## Crystals of space group C2/m compared by formation energy and volume per atom

Below are 13 crystals of space group C2/m with their formation energy and volume per atom, all calculated with PBEsol using GPAW 26.7.0.

| crystal | formation energy (eV/atom) | volume per atom (Å³) |
|---|---|---|
| InTe | −0.2711 | 30.2 |
| Li3Al2Bi2 | −0.2050 | 22.9 |
| YSc3In2P3N3 | −0.8569 | 17.3 |
| Al2Ga | 0.0142 | 16.7 |
| Hf4ZnGa6Ag | −0.3929 | 16.6 |
| Al5Ag | −0.0208 | 16.3 |
| TaP2 | −0.7807 | 15.6 |
| Y2Ta2O9 | −2.8540 | 13.7 |
| Ni2AsP | −0.4152 | 13.0 |
| YAgW2O8 | −2.3047 | 12.5 |
| TaNbC2 | −0.6673 | 11.0 |
| Ti7C2N5 | −1.6502 | 9.5 |
| Si6C5 | 0.5581 | 9.4 |

The volume per atom gives no clear guide to the formation energy here. Compare Ti7C2N5 (volume per atom 9.5 Å³, formation energy −1.6502 eV/atom) with Si6C5 (volume per atom 9.4 Å³, formation energy 0.5581 eV/atom): close in volume per atom, clearly apart in formation energy.